The table lists band gap and effective electron mass for 10 crystals of space group R-3m, calculated at the LAK level with VASP. Structures used here come from an earlier relaxation with r2SCAN. The mean atomic mass is not a calculated result but follows from the formula.

```
crystal     mean atomic mass (u)  band gap (eV)  electron mass (mₑ)
Sr2HgB2O6                  44.86           2.08               0.395
La3YZr4O14                 49.75           4.37               0.940
ZrHf3O8                    62.89           4.20               1.418
LaY3Zr4O14                 45.20           3.80               0.815
CsLaSe2                   107.44           2.62               0.556
Sc4InN5                    36.47           1.07               0.441
KYS2                       48.03           2.97               0.585
CsYSe2                     94.94           2.35               0.478
Li3AgSe2                   47.77           2.24               0.493
CsScSe2                    83.95           1.85               0.550
```

The band gap tends to follow the effective electron mass: a larger effective electron mass usually comes with a larger band gap. Compare CsScSe2 with CsYSe2: the effective electron mass is 0.550 mₑ against 0.478 mₑ, while the band gap is 1.85 eV against 2.35 eV, so the band gap of CsScSe2 is smaller despite its larger effective electron mass. For the 3 crystals that contain zirconium, the mean effective electron mass comes to 1.058 mₑ, while the other crystals give 0.500 mₑ.

Whether all of these crystals can be made is beyond what such calculations show. A few exist only as computed structures.